Mean nearest-neighbour distance and Drude plasma energy of crystals that contain indium

Below are calculated values of mean nearest-neighbour distance and Drude plasma energy for 8 crystals that contain indium. The calculations used PBEsol in VASP.

| crystal | structure | mean nearest-neighbour distance (Å) | Drude plasma energy (eV) |
|---|---|---|---|
| MgIn | R-3m | 3.0685 | 8.490 |
| InAg2Au | P4/mmm | 2.8871 | 8.377 |
| In2Au | P4/mmm | 2.8663 | 6.921 |
| LiIn2Pt | Heusler | 2.8194 | 7.020 |
| InCuPt2 | P4/mmm | 2.7545 | 5.052 |
| La3InN | Pm-3m | 2.7416 | 3.603 |
| InCu2Sb | P-6m2 | 2.5825 | 7.011 |
| In2Ni3Cu | P-6m2 | 2.5074 | 4.221 |

The highest Drude plasma energy here is 8.490 eV, for MgIn. The lowest is 3.603 eV, for La3InN. In this table, the Drude plasma energy tends to be higher where the mean nearest-neighbour distance is larger. Compare InCuPt2 with InCu2Sb. The mean nearest-neighbour distance of InCuPt2 is larger, at 2.7545 Å versus 2.5825 Å. Its Drude plasma energy, at 5.052 eV versus 7.011 eV, is lower all the same.